Films with (001) faces, calculated minimum direct gap and electron affinity

This table contains 10 films with (001) faces and their minimum direct gap and electron affinity, each calculated with PBEsol in Quantum ESPRESSO.

| crystal | crystal structure | film | minimum direct gap (eV) | electron affinity (eV) |
|---|---|---|---|---|
| Li3CuHN(001) | – | 10 Å, Cu at the surface | 0.6 | 4.032 |
| Si(001) | diamond | 21.7 Å, H-capped | 0.7 | 4.076 |
| Ge(001) | diamond | 8.5 Å, H-capped | 1.2 | 3.562 |
| CaSe(001) | rock salt | 8.8 Å | 2.1 | 2.658 |
| TiO2(001) | Pnma | 18.1 Å | 2.8 | 3.972 |
| ZrTiO4(001) | C2/m | 19.4 Å | 3.0 | 5.287 |
| Rb2CaH3F(001) | – | 15 Å, F at the surface | 3.3 | 0.741 |
| NaBr(001) | rock salt | 11.9 Å | 4.2 | 2.177 |
| NaAsHF5(001) | – | 8 Å, H at the surface | 5.6 | 2.582 |
| NaBH4(001) | P4_2/nmc | 14.5 Å | 5.8 | 0.938 |

Crystals with a larger minimum direct gap tend to have a smaller electron affinity. The tendency does not hold for ZrTiO4(001) and Ge(001). The minimum direct gap of ZrTiO4(001) is larger, 3.0 eV against 1.2 eV, but its electron affinity, 5.287 eV, is larger than that of Ge(001), 3.562 eV. The 3 crystals that contain sodium have a mean electron affinity of 1.899 eV, the others one of 3.475 eV.